The table lists the mean nearest-neighbour distance and band gap of 9 sheets that contain lutetium, calculated with PBEsol in GPAW.

| crystal | mean nearest-neighbour distance (Å) | band gap (eV) |
|---|---|---|
| LaLuTe6 | 3.10 | 0.0 |
| LaLuGeI2 | 3.01 | 0.2 |
| LuTlAsCl | 2.79 | 1.7 |
| LuInAsCl | 2.77 | 1.5 |
| NaLuAsCl | 2.77 | 0.9 |
| LuNbSe6 | 2.58 | 0.0 |
| LuTaSe2S2 | 2.51 | 0.0 |
| LuNbS6 | 2.31 | 0.0 |
| LuNbBr2N2 | 2.28 | 0.8 |

The mean nearest-neighbour distance does not follow the band gap in any recognisable way within this table. The mean nearest-neighbour distance ranges from 2.28 Å for LuNbBr2N2 to 3.10 Å for LaLuTe6.